For 11 crystals that contain iron, the Debye temperature and minimum optical phonon frequency were calculated with PET-OMat-S, using UPET, and are collected in the table that follows. Unlike the other columns, the mean atomic mass is not calculated but obtained from the formula of each crystal.

```
crystal	structure	elastic Debye temperature (K)	min. optical phonon at Γ (cm⁻¹)	mean atomic mass (u)
FeNiAu2	P4/mmm	215.63	77	127.1
Fe2CoPt	Pmm2	341.46	71	91.4
LuYFe4	F-43m	297.88	128	81.2
MnFeCo2	C2/m	459.48	152	57.2
YFeNiSi2	I-4m2	531.50	172	51.9
FeCo2Si	Heusler	443.20	211	50.4
Fe3GeC2	P6_3/mmc	353.54	22	44.0
MnGa4FeO8	F-43m	478.05	126	37.0
Al2Fe	I4/mmm	635.79	254	36.6
K2FeAuH6	P4/mmm	337.29	52	33.7
Li2FeO3	Cmc2_1	411.68	107	19.6
```

The Debye temperature ranges from 215.63 K for FeNiAu2 to 635.79 K for Al2Fe. In most cases, the crystals whose minimum optical phonon frequency is higher are also those whose Debye temperature is higher. Consider, as a counterexample, FeNiAu2 and Fe3GeC2. The minimum optical phonon frequency is 77 cm⁻¹ for FeNiAu2 and 22 cm⁻¹ for Fe3GeC2, whereas the Debye temperature is 215.63 K and 353.54 K, so the Debye temperature of FeNiAu2 is lower despite its higher minimum optical phonon frequency. Whether each of these crystals can be made is not settled by calculations of this kind. Some of them exist only on paper.